This table gives calculated minimum optical phonon frequency, formation energy and maximum zone-centre phonon frequency without LO shift for 20 crystals of space group Pmm2. The method is PET-OMat-S, and the program is UPET 0.3.1. Mean atomic masses are given by the formula of each crystal and are not results of the calculations.

```json
[
  {"crystal": "ZrNb3N4", "mean atomic mass (u)": 53.25, "min. optical phonon at Γ (cm⁻¹)": 166.08, "formation energy (eV/atom)": -1.238, "max. phonon at Γ, no LO shift (cm⁻¹)": 637.1},
  {"crystal": "Ta2NbN3", "mean atomic mass (u)": 82.80, "min. optical phonon at Γ (cm⁻¹)": 105.15, "formation energy (eV/atom)": -1.143, "max. phonon at Γ, no LO shift (cm⁻¹)": 662.4},
  {"crystal": "ZrTiMo2N4", "mean atomic mass (u)": 48.38, "min. optical phonon at Γ (cm⁻¹)": -162.03, "formation energy (eV/atom)": -0.985, "max. phonon at Γ, no LO shift (cm⁻¹)": 614.8},
  {"crystal": "ZrHf2NbSi4", "mean atomic mass (u)": 81.68, "min. optical phonon at Γ (cm⁻¹)": -51.44, "formation energy (eV/atom)": -0.457, "max. phonon at Γ, no LO shift (cm⁻¹)": 360.8},
  {"crystal": "Zr5Ta3Si8", "mean atomic mass (u)": 76.48, "min. optical phonon at Γ (cm⁻¹)": -65.94, "formation energy (eV/atom)": -0.423, "max. phonon at Γ, no LO shift (cm⁻¹)": 365.5},
  {"crystal": "Zr2TaVSi4", "mean atomic mass (u)": 65.83, "min. optical phonon at Γ (cm⁻¹)": -48.95, "formation energy (eV/atom)": -0.374, "max. phonon at Γ, no LO shift (cm⁻¹)": 395.8},
  {"crystal": "ZnHgTeSe", "mean atomic mass (u)": 118.14, "min. optical phonon at Γ (cm⁻¹)": 30.32, "formation energy (eV/atom)": -0.357, "max. phonon at Γ, no LO shift (cm⁻¹)": 167.8},
  {"crystal": "Nb3Al3Ru2", "mean atomic mass (u)": 70.23, "min. optical phonon at Γ (cm⁻¹)": 43.08, "formation energy (eV/atom)": -0.327, "max. phonon at Γ, no LO shift (cm⁻¹)": 335.7},
  {"crystal": "TiNbAl2Co4", "mean atomic mass (u)": 53.81, "min. optical phonon at Γ (cm⁻¹)": 131.06, "formation energy (eV/atom)": -0.275, "max. phonon at Γ, no LO shift (cm⁻¹)": 404.1},
  {"crystal": "Cd2Ge2Te2SeS", "mean atomic mass (u)": 92.04, "min. optical phonon at Γ (cm⁻¹)": -177.31, "formation energy (eV/atom)": -0.269, "max. phonon at Γ, no LO shift (cm⁻¹)": 258.2},
  {"crystal": "NiPdGe2", "mean atomic mass (u)": 77.59, "min. optical phonon at Γ (cm⁻¹)": 97.61, "formation energy (eV/atom)": -0.265, "max. phonon at Γ, no LO shift (cm⁻¹)": 241.7},
  {"crystal": "Nb2CuIr", "mean atomic mass (u)": 110.39, "min. optical phonon at Γ (cm⁻¹)": 49.16, "formation energy (eV/atom)": -0.217, "max. phonon at Γ, no LO shift (cm⁻¹)": 220.1},
  {"crystal": "NiRuWMo", "mean atomic mass (u)": 109.89, "min. optical phonon at Γ (cm⁻¹)": 61.07, "formation energy (eV/atom)": 0.040, "max. phonon at Γ, no LO shift (cm⁻¹)": 221.9},
  {"crystal": "TiNi3Cu3W", "mean atomic mass (u)": 74.80, "min. optical phonon at Γ (cm⁻¹)": -100.13, "formation energy (eV/atom)": 0.089, "max. phonon at Γ, no LO shift (cm⁻¹)": 261.4},
  {"crystal": "Ni3Cu2AgBi2", "mean atomic mass (u)": 103.63, "min. optical phonon at Γ (cm⁻¹)": 32.02, "formation energy (eV/atom)": 0.191, "max. phonon at Γ, no LO shift (cm⁻¹)": 219.8},
  {"crystal": "ZnRuB4", "mean atomic mass (u)": 34.95, "min. optical phonon at Γ (cm⁻¹)": 87.94, "formation energy (eV/atom)": 0.219, "max. phonon at Γ, no LO shift (cm⁻¹)": 771.1},
  {"crystal": "Si5Pb3", "mean atomic mass (u)": 95.25, "min. optical phonon at Γ (cm⁻¹)": 21.67, "formation energy (eV/atom)": 0.342, "max. phonon at Γ, no LO shift (cm⁻¹)": 451.0},
  {"crystal": "SiSnPbC", "mean atomic mass (u)": 91.50, "min. optical phonon at Γ (cm⁻¹)": 44.54, "formation energy (eV/atom)": 0.400, "max. phonon at Γ, no LO shift (cm⁻¹)": 847.0},
  {"crystal": "Si5Ge2PbC4", "mean atomic mass (u)": 45.08, "min. optical phonon at Γ (cm⁻¹)": 71.94, "formation energy (eV/atom)": 0.406, "max. phonon at Γ, no LO shift (cm⁻¹)": 685.3},
  {"crystal": "TiSiSnC", "mean atomic mass (u)": 51.67, "min. optical phonon at Γ (cm⁻¹)": 30.64, "formation energy (eV/atom)": 0.423, "max. phonon at Γ, no LO shift (cm⁻¹)": 797.3}
]
```

The mean atomic mass and the maximum zone-centre phonon frequency without LO shift tend to move in opposite directions: a higher mean atomic mass usually comes with a lower maximum zone-centre phonon frequency without LO shift. SiSnPbC and TiNbAl2Co4 go against the tendency. With 91.50 u against 53.81 u, the mean atomic mass of SiSnPbC is higher, while its maximum zone-centre phonon frequency without LO shift, 847.0 cm⁻¹, is higher than that of TiNbAl2Co4, 404.1 cm⁻¹. A mean maximum zone-centre phonon frequency without LO shift of 776.5 cm⁻¹ holds for the 3 crystals that contain carbon, against 387.6 cm⁻¹ for the rest. SiSnPbC has the highest maximum zone-centre phonon frequency without LO shift in the table, 847.0 cm⁻¹, and ZnHgTeSe has the lowest, at 167.8 cm⁻¹. The mean atomic mass hardly separates Ta2NbN3 from ZrHf2NbSi4 (82.80 u against 81.68 u). Their maximum zone-centre phonon frequencies without LO shift, 662.4 cm⁻¹ and 360.8 cm⁻¹, differ clearly.

Phonon frequencies below zero in the table are imaginary frequencies. Their presence means the structure cannot be stable in this form. Some of the crystals listed exist only on paper. The calculations do not tell which of them can be made.